**Crystals that contain silicon: band gaps**

The table lists 10 crystals that contain silicon together with their band gaps, as calculated with HSEsol in VASP. For the geometry, we relied on structures relaxed earlier with r2SCAN. The mean atomic mass is given by the formula of each crystal and is not an output of the calculations.

\begin{tabular}{lrr}
\hline
crystal & mean atomic mass (u) & band gap (eV) \\
\hline
SiGeO4 (Imm2) & 27.5 & 6.17 \\
V2Si2O7 (Fd-3m) & 24.5 & 3.47 \\
Si3P4 (P-43m) & 29.7 & 0.97 \\
Si3Ge (Pmma) & 39.2 & 0.97 \\
SiGe3 (P-6m2) & 61.5 & 0.84 \\
Si3Ge5 (P3m1) & 55.9 & 0.67 \\
SiGe5P8 (Pm) & 45.6 & 0.32 \\
Si11Sn5 (Pm) & 56.4 & 0.00 \\
SiGe5Sb8 (Pm) & 97.5 & 0.00 \\
CoNiSi2 (P2\_1/m) & 43.4 & 0.00 \\
\hline
\end{tabular}

On the whole, the band gap goes down as the mean atomic mass goes up, although some crystals may not fit the trend. The trend does not hold for SiGe3 compared with CoNiSi2. With 61.5 u against 43.4 u, SiGe3 has the higher mean atomic mass, but its band gap of 0.84 eV is larger than that of CoNiSi2, which is 0.00 eV.